Given below are substitution energy, density of states near the Fermi level and distance to the site's neighbours of 14 tin-doped crystals that contain nitrogen, as calculated with r2SCAN using the unnamed code.

| crystal | crystal structure | defect | substitution energy (eV) | DOS within 0.4 eV of the Fermi level (states/eV per atom) | mean distance to neighbours (Å) |
|---|---|---|---|---|---|
| HfTiN2 | P-6m2 | Sn-doped, cell of 36 atoms | 7.056 | 0.316 | 2.21 |
| Zr2Ti3N5 | R-3m | Sn-doped, cell of 40 atoms | 6.656 | 0.400 | 2.18 |
| ZrTi4N5 | C2/m | Sn-doped, cell of 30 atoms | 6.567 | 0.387 | 2.17 |
| Ti2CN | P4/mmm | Sn-doped, cell of 32 atoms | 6.394 | 0.278 | 2.19 |
| ZrHf2Ti2N5 | C2/m | Sn-doped, cell of 30 atoms | 6.329 | 0.330 | 2.22 |
| TaNb5N6 | Cm | Sn-doped, cell of 36 atoms | 5.501 | 0.229 | 2.37 |
| Ti2NbN3 | I4/mmm | Sn-doped, cell of 30 atoms | 5.149 | 0.433 | 2.14 |
| MoN | P6_3mc | Sn-doped, cell of 32 atoms | 5.017 | 0.417 | 2.30 |
| Ti2AlN | P6_3/mmc | Sn-doped, cell of 32 atoms | 4.419 | 0.415 | 2.57 |
| WMo3N4 | Cm | Sn-doped, cell of 32 atoms | 4.150 | 0.353 | 2.30 |
| Hf4CN2 | I-4m2 | Sn-doped, cell of 35 atoms | 3.876 | 0.400 | 2.46 |
| TaMoN2 | P-6 | Sn-doped, cell of 36 atoms | 3.308 | 0.448 | 2.25 |
| Ti2GaN | P6_3/mmc | Sn-doped, cell of 32 atoms | 0.479 | 0.429 | 2.92 |
| Ga2AsN | R3m | Sn-doped, cell of 28 atoms | 0.431 | 0.134 | 2.56 |

A tendency is seen: as the distance to the site's neighbours rises, the substitution energy mostly falls. Compare Sn-doped HfTiN2 (distance to the site's neighbours 2.21 Å, substitution energy 7.056 eV) with Sn-doped Ti2NbN3 (distance to the site's neighbours 2.14 Å, substitution energy 5.149 eV). Sn-doped HfTiN2 has the larger distance to the site's neighbours, yet the higher substitution energy. Defect energies are for neutral defects, with atoms exchanged with the pure elements.